Calculated maximum shift of a host atom and outward shift of the neighbours of aluminium vacancies

For 11 aluminium vacancies, the table gives maximum shift of a host atom and outward shift of the neighbours. The values come from PET-MAD-S 1.6 calculations run in UPET 0.3.1.

```
crystal	crystal structure	defect	max. shift of a host atom (Å)	mean outward shift of neighbours (Å)
Al4GaSb2As3	Imm2	Al vacancy (next to 2 As and 2 Sb), cell of 29 atoms	0.49	-0.23
AlIr3	Cu3Au type	Al vacancy, cell of 31 atoms	0.04	-0.04
AlGaSbAs	R3m	Al vacancy, cell of 27 atoms	0.32	-0.13
V2AlC	P6_3/mmc	Al vacancy, cell of 31 atoms	0.04	-0.01
Al2AgPd	Heusler	Al vacancy, cell of 31 atoms	0.21	-0.06
Al3In3As2N4	P3m1	Al vacancy (site 3 of 3), cell of 35 atoms	0.34	-0.29
Al7Te10	R32	Al vacancy (site 1 of 3), cell of 33 atoms	1.24	-0.06
TiTaAl4	Amm2	Al vacancy (site 2 of 4), cell of 35 atoms	0.10	-0.03
Al10WMo	P312	Al vacancy (site 4 of 5), cell of 35 atoms	0.10	-0.04
Ti3TaAl8	Cm	Al vacancy (site 1 of 5), cell of 23 atoms	0.07	-0.02
MgAl2	Cmmm	Al vacancy (site 2 of 3), cell of 35 atoms	0.21	-0.03
```

On the whole, maximum shift of a host atom runs against outward shift of the neighbours: where the outward shift of the neighbours is larger, the maximum shift of a host atom tends to be smaller. The Al vacancy in Al7Te10 and the Al vacancy in Al3In3As2N4 go against this: the Al vacancy in Al7Te10 has the larger outward shift of the neighbours of the two (-0.06 Å against -0.29 Å), yet its maximum shift of a host atom is larger, 1.24 Å against 0.34 Å.